Formation energy, effective electron mass, bulk modulus and Debye temperature of crystals of space group I-42m

The table below lists the formation energy, effective electron mass, bulk modulus and Debye temperature of 15 crystals of space group I-42m, all calculated with PBEsol in VASP 6.6.1.

```
crystal	formation energy (eV/atom)	electron mass (mₑ)	bulk modulus (GPa)	elastic Debye temperature (K)
Li3PO4	-2.471	0.614	77.7	655
MgZn2CdO4	-1.659	0.163	127.5	358
Na4MgZn3As4	-0.456	0.062	41.0	291
In2CdSnP4	-0.144	0.042	65.8	289
Zn4TeSe2S	-0.618	0.104	63.7	273
K3TaO8	-1.520	1.503	34.8	271
CdCu2SiSe4	-0.365	0.055	69.7	255
Rb2KNbO8	-1.492	2.274	32.5	251
Mg4TeSe2S	-1.153	0.200	47.1	240
Mg2AlAgSe4	-0.898	0.158	53.9	227
Mg2GaAgSe4	-0.809	0.134	53.2	218
Zn2AlAuTe4	-0.317	0.064	53.3	204
LiAlCd2Te4	-0.521	0.140	34.6	171
K2AlInTe4	-0.713	0.308	20.0	168
GaInTl2Se4	-0.511	0.374	31.4	161
```

The bulk modulus and the Debye temperature tend to rise together in this table, although not without exception. Compared with Na4MgZn3As4, CdCu2SiSe4 has the higher bulk modulus (69.7 GPa against 41.0 GPa), yet its Debye temperature of 255 K is lower than the 291 K of Na4MgZn3As4. Averaged over the 4 crystals that contain oxygen, the Debye temperature is 384 K, compared with 227 K for the remaining crystals. The Debye temperature ranges from 161 K for GaInTl2Se4 up to 655 K for Li3PO4.